**Computed band gap, electron affinity and ionisation energy for films with (11-20) faces**

Calculations with LDA, carried out in CP2K 2026.2, provided the band gap, electron affinity and ionisation energy of the 13 films with (11-20) faces given in the table. All calculations were performed on structures previously relaxed with PBEsol.

| crystal | crystal structure | film | band gap (eV) | electron affinity (eV) | ionisation energy (eV) |
|---|---|---|---|---|---|
| Y2ScAlO6(11-20) | P-6m2 | 3.5 Å | 3.5 | 2.7 | 6.25 |
| AlGa2As3(11-20) | P3m1 | 8.0 Å | 1.0 | 4.2 | 5.15 |
| ZnGeN2(11-20) | R3m | 6.4 Å | 0.7 | 5.2 | 5.95 |
| CdHg4Te5(11-20) | R3m | 6.9 Å | 1.0 | 4.1 | 5.11 |
| ZnS(11-20) | P6_3mc | 5.7 Å | 2.6 | 3.6 | 6.22 |
| VGaC2(11-20) | P6_3mc | 4.9 Å | 0.3 | 4.4 | 4.72 |
| ScAlN2(11-20) | P3m1 | 10.0 Å | 2.3 | 2.3 | 4.54 |
| Sn2TeSe(11-20) | R-3m | 8.7 Å | 0.5 | 4.3 | 4.79 |
| AlN(11-20) | wurtzite | 6.2 Å | 2.9 | 3.2 | 6.08 |
| Zn2HgTe3(11-20) | P3m1 | 4.4 Å | 2.0 | 3.4 | 5.40 |
| SiGe2Sn(11-20) | P3m1 | 4.1 Å, H-capped | 2.5 | 2.8 | 5.29 |
| GaInN2(11-20) | P3m1 | 8.4 Å | 0.7 | 5.0 | 5.76 |
| GaInSbP(11-20) | P3m1 | 6.3 Å | 0.6 | 4.6 | 5.24 |

In general, a larger electron affinity is accompanied by a smaller band gap. An exception to this trend is ZnGeN2(11-20): its electron affinity is larger than that of VGaC2(11-20) (5.2 eV vs 4.4 eV), yet its band gap is larger (0.7 eV vs 0.3 eV). An additional case in which the trend is not obeyed is given by AlN(11-20) and ScAlN2(11-20). Of the two, the larger electron affinity is found for AlN(11-20), at 3.2 eV versus 2.3 eV, while the band gap of AlN(11-20) is larger, at 2.9 eV versus 2.3 eV. Of the crystals listed, Y2ScAlO6(11-20) has the largest band gap (3.5 eV) and VGaC2(11-20) the smallest band gap (0.3 eV).